# Band gaps of crystals that contain oxygen

The values below are calculated, not measured. They give the band gaps of 13 crystals that contain oxygen, from LAK runs in VASP. Before these calculations, all structures had been relaxed with PBE. The mean atomic mass needs no calculation. The formula fixes it.

| crystal | mean atomic mass (u) | band gap (eV) |
|---|---|---|
| LaTaO4 (P2/c) | 64.0 | 4.5 |
| ZrHfO4 (Cmmm) | 55.6 | 4.2 |
| BaSrMgReO6 (F-43m) | 53.1 | 0.0 |
| TiTa2NbO8 (Cmm2) | 52.6 | 0.0 |
| GaIn3O6 (Cm) | 51.0 | 1.7 |
| SrZrO3 (I4/mcm) | 45.4 | 4.3 |
| TaVO5 (Pmc2_1) | 44.6 | 1.9 |
| Y2TiAlO6 (Fm-3m) | 34.9 | 0.0 |
| SrCaScVO6 (I-4) | 32.0 | 1.9 |
| MnCrO4 (Cmmm) | 28.5 | 0.0 |
| SiGeO4 (R-3m) | 27.5 | 4.7 |
| Li2V3MnO8 (R3m) | 25.0 | 0.5 |
| CO2 (P4_12_12) | 14.7 | 7.6 |

We see no clear link between the band gap and the mean atomic mass in these data.